The table lists 10 crystals of space group I-42m that contain selenium with their band gap and lattice parameter a, calculated with HSE06 in the unnamed code. The mean atomic mass is not a calculated result. It follows from the formula.

| crystal | mean atomic mass (u) | band gap (eV) | a (Å) |
|---|---|---|---|
| In4GeSb2Se | 106.80 | 0.22 | 6.367 |
| Cu2HgSnSe4 | 95.28 | 0.37 | 5.879 |
| Ag2HgSnSe4 | 106.37 | 0.43 | 6.026 |
| Ga4GeSb2Se | 84.25 | 0.63 | 5.961 |
| CdCu2SnSe4 | 84.26 | 0.71 | 5.878 |
| AlCd2AuSe4 | 95.58 | 1.20 | 6.020 |
| MgAg2SiSe4 | 73.00 | 1.78 | 5.781 |
| MgCu2SiSe4 | 61.92 | 2.01 | 5.699 |
| Ca2GaAgSe4 | 71.70 | 2.30 | 6.317 |
| ZnAl2Se4 | 62.18 | 3.06 | 5.452 |

Where the mean atomic mass is higher, the lattice parameter a is mostly larger too. An exception is Cu2HgSnSe4: its mean atomic mass is higher than that of Ca2GaAgSe4 (95.28 u against 71.70 u), yet its lattice parameter a is smaller (5.879 Å against 6.317 Å). Of all entries, the lattice parameter a is largest for In4GeSb2Se, at 6.367 Å, and smallest for ZnAl2Se4, at 5.452 Å.